We calculate the band gap and effective electron mass of 6 crystals of space group Cmc2_1 with SCAN, using VASP, and collect the results in the table below. We relax the crystal structures with rev-vdW-DF2 before these calculations. The formula gives the mean atomic mass, so no calculation enters it.

```
crystal  band gap (eV)  electron mass (mₑ)  mean atomic mass (u)
ClF3               3.0                3.80                  23.1
BrF3               2.3                1.42                  34.2
IF3                2.1                2.73                  46.0
GeSnO2             1.8                0.44                  55.8
GeSnS2             1.0                0.29                  63.9
GeSnSe2            0.3                0.22                  87.3
```

The order by mean atomic mass runs exactly opposite to the order by band gap, without exception. The band gap ranges from 0.3 eV for GeSnSe2 to 3.0 eV for ClF3. The 3 crystals that contain germanium have a mean band gap of 1.0 eV, the others one of 2.5 eV.